We calculated the density, volume per atom and formation energy of 8 crystals of space group Imm2 that contain arsenic with MACE-MPA-0 in MACE, and the results are listed below.

```json
[
  {"crystal": "In5As4P", "density (g/cm³)": 5.18, "volume per atom (Å³)": 29.02, "formation energy (eV/atom)": -0.245},
  {"crystal": "Ga3SbAsP", "density (g/cm³)": 4.92, "volume per atom (Å³)": 24.56, "formation energy (eV/atom)": -0.278},
  {"crystal": "Ga5As4P", "density (g/cm³)": 4.90, "volume per atom (Å³)": 23.04, "formation energy (eV/atom)": -0.368},
  {"crystal": "Al5As4P", "density (g/cm³)": 3.39, "volume per atom (Å³)": 22.80, "formation energy (eV/atom)": -0.513},
  {"crystal": "CsRbAl2As2O7", "density (g/cm³)": 3.59, "volume per atom (Å³)": 19.00, "formation energy (eV/atom)": -2.268},
  {"crystal": "Rb2Al2As2O7", "density (g/cm³)": 3.33, "volume per atom (Å³)": 18.65, "formation energy (eV/atom)": -2.262},
  {"crystal": "Ga2Sb3AsN4", "density (g/cm³)": 5.76, "volume per atom (Å³)": 18.32, "formation energy (eV/atom)": 0.163},
  {"crystal": "B3SbAs2", "density (g/cm³)": 5.52, "volume per atom (Å³)": 15.24, "formation energy (eV/atom)": 0.164}
]
```

- The density and the formation energy mostly go up together in this table: a higher density usually comes with a higher formation energy.
- Not every crystal fits, though. CsRbAl2As2O7 has a higher density than Al5As4P (3.59 g/cm³ against 3.39 g/cm³), yet a lower formation energy (-2.268 eV/atom against -0.513 eV/atom).
- The density ranges from 3.33 g/cm³ for Rb2Al2As2O7 up to 5.76 g/cm³ for Ga2Sb3AsN4.
- On average, the density is 3.44 g/cm³ for the 3 crystals that contain aluminium and 5.26 g/cm³ for the rest.